Summary of band gaps for crystals that contain oxygen

The following table gives band gaps for 16 crystals that contain oxygen. These are calculated values, obtained with Quantum ESPRESSO at the vdW-DF3-opt1 level. All structures were first relaxed at the HSE06 level. The mean atomic mass is derived from the formula, not from the calculations.

| crystal | structure | mean atomic mass (u) | band gap (eV) |
|---|---|---|---|
| HfGeO4 | I4_1/a | 52.52 | 4.3 |
| YTaO4 | P2/c | 55.64 | 4.1 |
| La2MgSiO6 | R-3 | 42.62 | 4.1 |
| MgTiO3 | R3c | 24.03 | 3.6 |
| InBiO3 | R3c | 74.36 | 3.2 |
| TaVBi2O8 | I-4m2 | 64.82 | 2.9 |
| TaBiO4 | I4_1/amd | 75.65 | 2.8 |
| BiVO4 | I4_1/amd | 53.99 | 2.7 |
| TiO2 | Pbcn | 26.62 | 2.7 |
| NbAlPb2O6 | Fm-3m | 63.03 | 2.6 |
| Ta2O5 | Cmmm | 63.13 | 2.2 |
| Pb3O4 | Pbam | 97.94 | 1.2 |
| Zn2GaNO2 | Cmc2_1 | 41.08 | 1.1 |
| SnO2 | rutile | 50.24 | 1.0 |
| Bi2SO2 | Pnnm | 96.40 | 0.9 |
| W3MoO12 | I4mm | 52.47 | 0.4 |

The mean atomic mass and the band gap do not appear to be related in any consistent way here. At the top of the range for band gap is HfGeO4, with 4.3 eV. At the bottom is W3MoO12, with 0.4 eV.